**Calculated band gap, maximum zone-centre phonon frequency without LO shift and net spin moment per atom of crystals that contain lithium**

Each row of the table is one of 7 crystals that contain lithium, and the columns give its band gap, maximum zone-centre phonon frequency without LO shift and net spin moment per atom. The numbers were calculated in the unnamed code with PBE.

| crystal | structure | band gap (eV) | max. phonon at Γ, no LO shift (cm⁻¹) | net moment per atom (μB) |
|---|---|---|---|---|
| LiTiPbH6 | F-43m | 0.000 | 1606 | 0.06 |
| Li2Mn3CdO8 | R-3m | 0.932 | 625 | 0.64 |
| Li2VO3 | Cc | 0.000 | 596 | 0.17 |
| CaLi2Mn3O8 | R-3m | 0.937 | 628 | 0.64 |
| Li2VF6 | P-31m | 0.000 | 571 | 0.11 |
| LiNi3C | Pm-3m | 0.000 | 605 | 0.13 |
| LiCoF4 | P2_1/c | 0.229 | 563 | 0.67 |

Across the table, a larger band gap tends to go with a larger net spin moment per atom. CaLi2Mn3O8 and LiCoF4 are an example where the tendency fails: the band gap of CaLi2Mn3O8 is larger (0.937 eV against 0.229 eV), and still its net spin moment per atom, 0.64 μB, is smaller than the 0.67 μB found for LiCoF4.

Whether all of these crystals can be made is not something these calculations show. A few of them exist only on paper.